# Crystals that contain tellurium: elastic constant C44, formation energy, volume per atom and maximum zone-centre phonon frequency without LO shift

Here we collect 15 crystals that contain tellurium and list their elastic constant C44, formation energy, volume per atom and maximum zone-centre phonon frequency without LO shift. All values were calculated with PET-OMat-S, using UPET 0.3.1.

| crystal | structure | C44 (GPa) | formation energy (eV/atom) | volume per atom (Å³) | max. phonon at Γ, no LO shift (cm⁻¹) |
|---|---|---|---|---|---|
| MgHgTe2 | I-42d | 18 | −0.510 | 35.63 | 243.00 |
| MgZn5Te3Se3 | P3m1 | 16 | −0.655 | 27.22 | 270.10 |
| Be4CdTe5 | I-4m2 | 36 | −0.361 | 25.12 | 505.63 |
| Sn5Te4S | I4/mmm | 12 | −0.293 | 31.40 | 168.93 |
| ScNbGe2Te2 | P4mm | 60 | −0.590 | 21.10 | 240.25 |
| NaZn2AlTe4 | I-42m | 16 | −0.542 | 32.26 | 300.58 |
| Ni6SiTe2 | I4mm | 57 | −0.281 | 14.37 | 314.29 |
| MnTe2 | Fd-3m | 6 | −0.239 | 27.24 | 225.98 |
| Ni2TeSe | P-3m1 | 18 | −0.189 | 16.96 | 223.50 |
| Ba2ZrTe4 | I4/mmm | 9 | −1.303 | 39.50 | 180.72 |
| MgCdHgTe3 | P3m1 | 11 | −0.497 | 35.90 | 243.93 |
| Mg4SnTeSe4 | R3m | 35 | −0.976 | 23.35 | 297.05 |
| LiSbTe2 | R3m | 7 | −0.345 | 37.04 | 245.48 |
| Pb5TeSe4 | R-3m | 35 | −0.533 | 31.08 | 146.74 |
| PtGeTeSe | P4/mmm | 16 | −0.137 | 21.67 | 149.82 |

- If we sort the table by elastic constant C44, ScNbGe2Te2 comes out on top with 60 GPa and MnTe2 at the bottom with 6 GPa.
- Compare volume per atom and elastic constant C44 and you find that the larger the volume per atom, the lower the elastic constant C44, in most but not all cases.
- A counterexample is Pb5TeSe4, which has a larger volume per atom than PtGeTeSe (31.08 Å³ against 21.67 Å³) and still an elastic constant C44 that is higher (35 GPa against 16 GPa).
- With 31.40 Å³ and 31.08 Å³, Sn5Te4S and Pb5TeSe4 are almost equal in volume per atom, yet the elastic constant C44 is 12 GPa for Sn5Te4S and 35 GPa for Pb5TeSe4.

It is worth remembering that these calculations do not settle whether the crystals can be made. Several of them may exist only on paper.